For 13 crystals that contain indium, the band gaps below were calculated with PBE0 in VASP 6.6.1. The structures were relaxed beforehand with PBE. The column for mean atomic mass is derived from the formula alone.

<table>
<tr><th>crystal</th><th>structure</th><th>mean atomic mass (u)</th><th>band gap (eV)</th></tr>
<tr><td>GaIn2As3</td><td>P6_3mc</td><td>87.4</td><td>0.362</td></tr>
<tr><td>In8Te6SeS</td><td>Cmm2</td><td>112.2</td><td>1.104</td></tr>
<tr><td>CsInTeSe</td><td>Pmm2</td><td>113.6</td><td>1.432</td></tr>
<tr><td>In4AsP3</td><td>P-43m</td><td>78.4</td><td>1.550</td></tr>
<tr><td>Al2Ga7InAs10</td><td>Pm</td><td>70.3</td><td>1.700</td></tr>
<tr><td>SrLi3InTe4</td><td>P-43m</td><td>81.5</td><td>2.460</td></tr>
<tr><td>Ga3InN4</td><td>P-43m</td><td>47.5</td><td>2.688</td></tr>
<tr><td>YScInN3</td><td>Imm2</td><td>48.5</td><td>3.042</td></tr>
<tr><td>Sc3GaIn2N6</td><td>R3</td><td>43.2</td><td>3.289</td></tr>
<tr><td>ScAlInN3</td><td>P3m1</td><td>38.1</td><td>3.635</td></tr>
<tr><td>ScAlGa4In2O12</td><td>P1</td><td>38.6</td><td>4.135</td></tr>
<tr><td>ScInO3</td><td>R32</td><td>41.6</td><td>5.003</td></tr>
<tr><td>InF3</td><td>ReO3 type</td><td>43.0</td><td>6.625</td></tr>
</table>

As a rule, a higher mean atomic mass goes with a smaller band gap in this table. InF3 runs against this: its mean atomic mass is higher than that of ScAlInN3 (43.0 u against 38.1 u), but its band gap is larger (6.625 eV against 3.635 eV). CsInTeSe and GaIn2As3 also deviate. The mean atomic mass of CsInTeSe is higher (113.6 u against 87.4 u), but its band gap, 1.432 eV, is larger than the 0.362 eV of GaIn2As3. The band gap is largest for InF3 (6.625 eV) and smallest for GaIn2As3 (0.362 eV). The 3 crystals that contain arsenic have a mean band gap of 1.204 eV, the others one of 3.341 eV. The band gap of Sc3GaIn2N6 is 3.289 eV, that of InF3 6.625 eV, although their mean atomic mass is nearly the same (43.2 u against 43.0 u).